In the following table, 12 crystals of three elements are compared by their effective electron mass, band gap and effective hole mass. These values come from calculations with revTPSS in VASP 6.6.1. Before these calculations, the crystal structures were relaxed with PBE, which is another method. The mean atomic mass is included for comparison. It is found from the formula rather than from the calculations.

```
crystal                    electron mass (mₑ)  band gap (eV)  hole mass (mₑ)  mean atomic mass (u)
Li4SeS (R-3m)                            0.38           3.06            0.65                  23.1
Ga3AlN4 (Pm)                             0.18           2.09            0.51                  36.5
Si3CO8 (Cmmm)                            0.48           2.05            1.43                  18.7
Li2Hf2O5 (P4/mmm)                        0.49           1.78            1.69                  50.1
Mg3Sc2N4 (C2/c)                          0.32           1.71            0.49                  24.3
Ga2CdSe4 (I-4)                           0.15           1.50            0.33                  81.1
Rb4SeS4 (P-43m)                          1.79           1.48            6.22                  61.0
Al2AsP (R3m)                             0.32           1.35            0.32                  40.0
Mg3Ga2N4 (C2/c)                          0.16           1.33            0.35                  29.8
TiSiC2 (P6_3mc)                          0.36           1.00            0.67                  25.0
K2AgBi (Cmcm)                            0.17           0.79            1.21                  98.8
LaCrO3 (cubic perovskite)                0.64           0.68            1.76                  47.8
```

Crystals with a larger effective electron mass mostly have a larger effective hole mass as well, although this is a tendency and not a strict rule. Mg3Sc2N4 departs from this tendency: its effective electron mass is larger than that of K2AgBi (0.32 mₑ against 0.17 mₑ), yet its effective hole mass is smaller (0.49 mₑ against 1.21 mₑ).